Listed below are the gap between filled and empty levels and maximum atomic spin moment of 6 point defects in crystals that contain hafnium, as calculated with vdW-DF in SIESTA. All calculations start from structures relaxed beforehand with PBEsol.

```
crystal    crystal structure                                      defect  gap between filled and empty levels (eV)  max. spin moment of an atom (μB)
HfTiO4                Pmc2_1                  Sc-doped, cell of 24 atoms                                       0.0                               0.2
ZrHf2SnO8               Pmmm  Hf vacancy (site 2 of 2), cell of 23 atoms                                       0.0                               0.7
HfTi3O8                   Cm                  Bi-doped, cell of 36 atoms                                       0.1                               0.2
ZrHf3O8                 Pmm2                                     6.25% N                                       0.3                               0.6
Hf2SiGeO8              I-4m2                                     3.12% N                                       1.0                               0.8
HfSi3O8                 C2/m                                     12.5% N                                       1.0                               0.8
```

In most cases, the crystal with the larger maximum atomic spin moment also has the larger gap between filled and empty levels. An exception: the Hf vacancy in ZrHf2SnO8 has a maximum atomic spin moment of 0.7 μB and Bi-doped HfTi3O8 one of 0.2 μB, so the maximum atomic spin moment of the Hf vacancy in ZrHf2SnO8 is larger. Even so, the gap between filled and empty levels of the Hf vacancy in ZrHf2SnO8 (0.0 eV) is smaller than that of Bi-doped HfTi3O8 (0.1 eV).